Computed ionisation energy, electron affinity and minimum direct gap for films with (110) faces

The table lists the ionisation energy, electron affinity and minimum direct gap of 14 films with (110) faces, calculated with PBE+D3(BJ) in Quantum ESPRESSO 7.5. Structural relaxation had been done separately, with PBE.

```
crystal          crystal structure                             film  ionisation energy (eV)  electron affinity (eV)  minimum direct gap (eV)
Na2Te(110)                       –           8 Å, Na at the surface                     4.6                   2.713                      2.0
Sn2H(110)                        –  9 Å, H-capped, H at the surface                     4.6                   4.289                      0.3
K4Na2Te3(110)                    –            8 Å, K at the surface                     3.5                   1.768                      1.8
SnO2(110)                    I-42d                           10.3 Å                     7.8                   6.090                      1.7
Ge6Sb2N4O3(110)                  –           9 Å, Sb at the surface                     4.8                   4.380                      1.0
NaCl(110)                rock salt                            8.1 Å                     6.4                   2.048                      4.3
AlCuTe2(110)                 I-42d                           10.8 Å                     5.0                   4.067                      1.3
CsI(110)                 CsCl type                           16.5 Å                     4.9                   1.599                      3.3
Na2Li4Te3(110)                   –           8 Å, Li at the surface                     5.0                   2.939                      2.2
SiC(110)               zinc blende                  9.3 Å, H-capped                     5.1                   3.058                      2.0
Mg2SO(110)                  P4/mmm                           19.4 Å                     5.6                   2.492                      3.1
Ge2N2O(110)                      –            9 Å, N at the surface                     6.8                   5.124                      1.9
CdO(110)               zinc blende                            7.3 Å                     5.7                   5.020                      0.7
MgO(110)                 rock salt                            7.5 Å                     4.6                   2.746                      1.9
```

A larger electron affinity tended to go with a smaller minimum direct gap. This did not hold for Na2Li4Te3(110) and K4Na2Te3(110). Na2Li4Te3(110) had a larger electron affinity (2.939 eV, against 1.768 eV for K4Na2Te3(110)), and yet its minimum direct gap was larger: 2.2 eV against 1.8 eV. At the top of the range in minimum direct gap stood NaCl(110) with 4.3 eV, and at the bottom Sn2H(110) with 0.3 eV.